Lattice parameter b, maximum zone-centre phonon frequency without LO shift and lattice parameter a in a set of crystals of space group Pbam

To get a feel for how such data can be read, we start from a table of 6 crystals of space group Pbam. Their lattice parameter b, maximum zone-centre phonon frequency without LO shift and lattice parameter a were calculated with r2SCAN in the unnamed code.

\begin{tabular}{lrrr}
\hline
crystal & b (Å) & max. phonon at Γ, no LO shift (cm⁻¹) & a (Å) \\
\hline
Pb3O4 & 9.95 & 516 & 6.95 \\
Ca2SnO4 & 9.71 & 624 & 5.74 \\
Cd2SnO4 & 9.93 & 612 & 5.59 \\
HfCd2O4 & 10.20 & 656 & 5.53 \\
Nb2O5 & 12.37 & 991 & 5.49 \\
Mg2SnO4 & 9.83 & 704 & 5.15 \\
\hline
\end{tabular}

If we sort the table by maximum zone-centre phonon frequency without LO shift, Nb2O5 comes out on top with 991 cm⁻¹, and Pb3O4 sits at the bottom with 516 cm⁻¹. There is a clear inverse trend between the lattice parameter a and the maximum zone-centre phonon frequency without LO shift. On the whole, the crystals with a larger lattice parameter a show a lower maximum zone-centre phonon frequency without LO shift.

The comparison of Ca2SnO4 with Cd2SnO4 goes against the trend. Although Ca2SnO4 has the larger lattice parameter a of the two, 5.74 Å rather than 5.59 Å, its maximum zone-centre phonon frequency without LO shift is higher: 624 cm⁻¹ against 612 cm⁻¹. A similar lattice parameter a does not guarantee a similar maximum zone-centre phonon frequency without LO shift, as HfCd2O4 and Nb2O5 show. With 5.53 Å and 5.49 Å, their lattice parameter a hardly differs, but the maximum zone-centre phonon frequency without LO shift is 656 cm⁻¹ and 991 cm⁻¹ respectively.